### Computed density and volume per atom for a set of crystals of space group Pm-3m that contain nitrogen

The table contains 9 crystals of space group Pm-3m that contain nitrogen. For each crystal it shows the density and volume per atom, calculated with SevenNet-0 in SevenNet 0.13.0.

| crystal | density (g/cm³) | volume per atom (Å³) |
|---|---|---|
| Mg3PN | 2.7 | 14.5 |
| ZnNi3N | 8.1 | 10.5 |
| YGa3N4 | 6.4 | 11.4 |
| Mg3AsN | 3.5 | 15.3 |
| Ni4N | 8.1 | 10.2 |
| YIn3N4 | 7.5 | 13.6 |
| V3CdN | 7.3 | 12.7 |
| YAl3N4 | 4.3 | 10.8 |
| Zr3InN4 | 7.4 | 12.4 |

Among these crystals, the volume per atom ranges from 10.2 Å³ for Ni4N to 15.3 Å³ for Mg3AsN. The density and the volume per atom tend to move in opposite directions: a higher density usually goes with a smaller volume per atom. The tendency does not hold for YIn3N4 and YAl3N4. For YIn3N4, the density is 7.5 g/cm³ and the volume per atom is 13.6 Å³. For YAl3N4, they are 4.3 g/cm³ and 10.8 Å³. So YIn3N4 has the higher density but the larger volume per atom. Why is YIn3N4 denser than YAl3N4? Its atoms are heavier on average, with a mean atomic mass of 61.2 u compared with 28.2 u. Since density is the mean atomic mass divided by the volume per atom, this outweighs the larger volume per atom of YIn3N4. The series YAl3N4 10.8 Å³, YGa3N4 11.4 Å³, YIn3N4 13.6 Å³ differs in one element only, which moves down a group of the periodic table. Along the series the volume per atom increases at every step.